**Ionisation energy and band gap for films that contain antimony**

For this exercise, 10 films that contain antimony were calculated with PBE in VASP 6.6.1, and the table gives their ionisation energy and band gap.

| crystal | crystal structure | film | ionisation energy (eV) | band gap (eV) |
|---|---|---|---|---|
| In4SbAs3(11-20) | P3m1 | 4.4 Å | 5.2 | 1.675 |
| Zr2Rh2BiSb(11-20) | R3m | 9.0 Å | 4.0 | 0.221 |
| AlIn2SbAs2(100) | Imm2 | 8.7 Å | 4.9 | 0.902 |
| Na6BiSb(11-20) | P-6m2 | 5.4 Å | 3.0 | 0.400 |
| In2SbP(11-20) | – | 9 Å, Sb at the surface | 4.9 | 0.852 |
| Bi2Sb2Te5Se(010) | Cm | 4.3 Å | 5.0 | 1.512 |
| GaIn2SbP2(11-20) | P3m1 | 6.4 Å | 5.0 | 0.536 |
| ZnSiSb2(11-20) | R3m | 4.3 Å | 5.0 | 0.669 |
| GaSb(10-10) | wurtzite | 3.8 Å | 4.9 | 1.122 |
| BaCd2Sb2(10-11) | P-3m1 | 11.2 Å | 3.8 | 0.461 |

Crystals with a higher ionisation energy mostly have a larger band gap as well. Not every pair follows this. Although GaIn2SbP2(11-20) has a higher ionisation energy than AlIn2SbAs2(100) (5.0 eV against 4.9 eV), its band gap is smaller (0.536 eV against 0.902 eV). Looking down the band gap column, the largest value belongs to In4SbAs3(11-20) (1.675 eV) and the smallest to Zr2Rh2BiSb(11-20) (0.221 eV).